# Comparing crystals of space group P-1 by lattice parameter b, lattice parameter c, transverse speed of sound and longitudinal speed of sound

For 12 crystals of space group P-1, we calculated the lattice parameter b, lattice parameter c, transverse speed of sound and longitudinal speed of sound with PBEsol, using VASP 6.6.1, and gathered the results in the table.

```
crystal,b (Å),c (Å),transverse speed of sound (km/s),longitudinal speed of sound (km/s)
TiSi2GeO8,5.1519,5.164,5.706,9.87
ZrSi2GeO8,5.2218,5.228,5.184,9.17
Si2GeSnO8,5.2072,5.208,5.112,8.85
HfSi2GeO8,5.2164,5.219,4.741,8.32
SiGe2SnO8,5.3047,5.305,4.670,8.23
Ti2GeSnO8,5.4750,5.490,4.454,8.16
TiSiSn2O8,5.4178,5.448,4.425,7.93
HfTiSn2O8,5.6753,5.691,3.720,6.96
SrCaMg2O8,5.1614,5.297,3.208,6.60
PdPtAs4,4.7245,6.150,2.366,4.33
K2AgAuO4,5.5709,5.846,2.058,3.98
CsKTl2O2,7.3656,7.368,1.283,2.29
```

The order by longitudinal speed of sound and the order by transverse speed of sound agree from top to bottom. Split the table in two. The 6 crystals that contain germanium average 8.77 km/s in longitudinal speed of sound, the others 5.35 km/s.